**A table of change in volume per atom and maximum gap near the Fermi level for point defects in crystals that contain barium**

The table lists the change in volume per atom and maximum gap near the Fermi level of 15 point defects in crystals that contain barium, calculated with r2SCAN+D3(BJ) in the unnamed plane-wave code.

| crystal | crystal structure | defect | change in volume (%) | max. gap near the Fermi level (eV) |
|---|---|---|---|---|
| BaHfN2 | P4/nmm | P-doped, cell of 32 atoms | 3.4 | 1.46 |
| Ba3SrTa2O9 | P6_3/m | Cl-doped, cell of 30 atoms | 2.6 | 3.41 |
| BaGeB2O6 | R-3 | 12.5% Al | 2.2 | 4.73 |
| Ba2ZrTiO6 | Fm-3m | Nb-doped, cell of 40 atoms | 1.2 | 2.86 |
| ThBaBr6 | Pmma | La-doped, cell of 32 atoms | 0.7 | 2.99 |
| Ba2ZnMoO6 | Fm-3m | N-doped, cell of 40 atoms | 0.4 | 1.84 |
| BaAu2SnS4 | C222_1 | Bi-doped, cell of 32 atoms | 0.3 | 1.04 |
| Ba3Nb2O8 | R-3m | Ta-doped, cell of 26 atoms | 0.1 | 5.30 |
| BaTiO3 | Amm2 | Mo-doped, cell of 40 atoms | -0.3 | 1.62 |
| Ba2LaTaO6 | R-3 | Mo-doped, cell of 40 atoms | -0.5 | 2.39 |
| BaSrHfTiO6 | F-43m | La-doped, cell of 40 atoms | -0.5 | 3.22 |
| BaTe | CsCl type | Br-doped, cell of 32 atoms | -0.9 | 1.23 |
| Ba2ZrO4 | I4/mmm | Ta-doped, cell of 35 atoms | -0.9 | 3.43 |
| BaLaAlS4 | P2_1/m | Si-doped, cell of 28 atoms | -1.1 | 2.12 |
| BaO | NiAs type | Ca-doped, cell of 36 atoms | -1.8 | 2.93 |

In this table, the maximum gap near the Fermi level and the change in volume per atom show no clear relation. Ta-doped Ba3Nb2O8 has the largest maximum gap near the Fermi level in the table, 5.30 eV, and Bi-doped BaAu2SnS4 has the smallest, 1.04 eV. A similar maximum gap near the Fermi level does not mean a similar change in volume per atom here: Cl-doped Ba3SrTa2O9 and Ta-doped Ba2ZrO4 have 3.41 eV and 3.43 eV, but 2.6 % and -0.9 %.